## Table of in-plane Young's modulus and band gap for single layers

This table contains 6 single layers with their in-plane Young's modulus and band gap, calculated with LDA in VASP.

| crystal | in-plane Young's modulus (N/m) | band gap (eV) |
|---|---|---|
| ZrSnTe4 | 29 | 0.000 |
| NbTe2 | 29 | 0.000 |
| PtTe2 | 64 | 0.663 |
| NiO | 113 | 0.000 |
| PtO2 | 141 | 1.639 |
| WO2 | 250 | 1.416 |

Crystals that contain tellurium (3 entries) have a mean band gap of 0.221 eV, the others one of 1.018 eV. The data show a general tendency for band gap to increase as in-plane Young's modulus increases. One exception: in-plane Young's modulus is 113 N/m for NiO and 64 N/m for PtTe2, while band gap is 0.000 eV for NiO and 0.663 eV for PtTe2, so the band gap of NiO is smaller despite its higher in-plane Young's modulus.